For 8 crystals that contain strontium, the longitudinal speed of sound and elastic constant C13 given here were computed with MACE-MPA-0, using MACE 0.3.16.

| crystal | longitudinal speed of sound (km/s) | C13 (GPa) |
|---|---|---|
| Rb5Sr2As3 (I4/mmm) | 2.941 | 8.9 |
| SrCd2As2 (P-3m1) | 3.766 | 28.0 |
| BaSrHfSnO6 (P4/mmm) | 6.109 | 77.3 |
| Sr3Hf2NbO9 (P4/mmm) | 6.466 | 80.8 |
| K5Sr2As3 (I4/mmm) | 3.419 | 9.1 |
| Ba2SrHf3O9 (P4/mmm) | 6.073 | 85.2 |
| Sr3Ti2NbO9 (P4/mmm) | 7.627 | 97.1 |
| SrHfSi3O9 (P-6c2) | 6.423 | 72.4 |

- The elastic constant C13 and the longitudinal speed of sound move largely in step, and a higher longitudinal speed of sound is found mostly among the crystals whose elastic constant C13 is higher.
- Among the crystals that break the pattern are Ba2SrHf3O9 and SrHfSi3O9, where a higher elastic constant C13 for Ba2SrHf3O9 (85.2 GPa against 72.4 GPa) goes with a lower longitudinal speed of sound (6.073 km/s against 6.423 km/s).
- At 97.1 GPa, the elastic constant C13 of Sr3Ti2NbO9 is the highest listed, whereas that of Rb5Sr2As3, at 8.9 GPa, is the lowest.